We ran PET-MAD-S 1.6 calculations in UPET for 20 crystals of space group Pm-3m. The table gives the resulting density and mean nearest-neighbour distance for each of them.

```
crystal	density (g/cm³)	mean nearest-neighbour distance (Å)
Hf3WC4	13.559	2.2732
Mg3SbH3	2.272	2.6238
Ca4TeSe3	3.912	3.0310
ZrIn3N4	8.096	2.3274
Cd4SeS3	6.209	2.7540
Y3GaC	5.084	2.6238
ZrTa3C4	12.258	2.2605
GeSn3Te4	6.251	3.1476
Lu4Se3S	9.361	2.7799
Y3TlC	6.805	2.6548
Na4H3F	1.821	2.3510
Y3CdN	5.877	2.6027
Y3InC	5.502	2.6613
Sc3AlC	3.169	2.4361
Ag4Br3Cl	6.209	2.8693
Sr3PbO	5.848	2.7980
LuB6	5.964	1.8129
Be3NF3	3.398	1.8160
Ba3SrS4	4.094	3.1693
Nb3MoN4	8.401	2.1995
```

There is no clear link between the density and the mean nearest-neighbour distance in these results. Among these crystals, Hf3WC4 has the highest density, at 13.559 g/cm³, while Na4H3F has the lowest density, at 1.821 g/cm³. Moving down a group changes the density in a steady upward way here: Y3GaC 5.084 g/cm³, Y3InC 5.502 g/cm³, Y3TlC 6.805 g/cm³.